This table holds calculated density of states near the Fermi level and maximum atomic spin moment for 10 crystals of four elements. The method was LDA, run in SIESTA. All structures had first been relaxed with rev-vdW-DF2.

```
crystal	DOS within 0.2 eV of the Fermi level (states/eV per atom)	max. spin moment of an atom (μB)
ZrVSe2S2 (P-3m1)	0.4	1.172
Cr2SiPbO6 (P4mm)	0.4	2.111
TiSi2SnC2 (P3m1)	0.5	0.159
VPtSe3S (P3m1)	0.5	1.343
ReMoTeSe3 (P3m1)	0.6	0.000
CoIrBi2O6 (P4mm)	0.6	1.534
MnCrBr3Cl3 (R3)	0.6	3.568
NbVSe2S2 (P-3m1)	0.7	0.000
V2Te2SeS (P3m1)	0.8	0.958
InFePBr (P4mm)	0.8	2.113
```

The crystals that contain selenium number 5. They have a mean maximum atomic spin moment of 0.695 μB. For the rest it is 1.897 μB. The table shows no clear relation between the density of states near the Fermi level and the maximum atomic spin moment.

Calculations of this kind do not show whether all these crystals can be made. Some exist only on paper.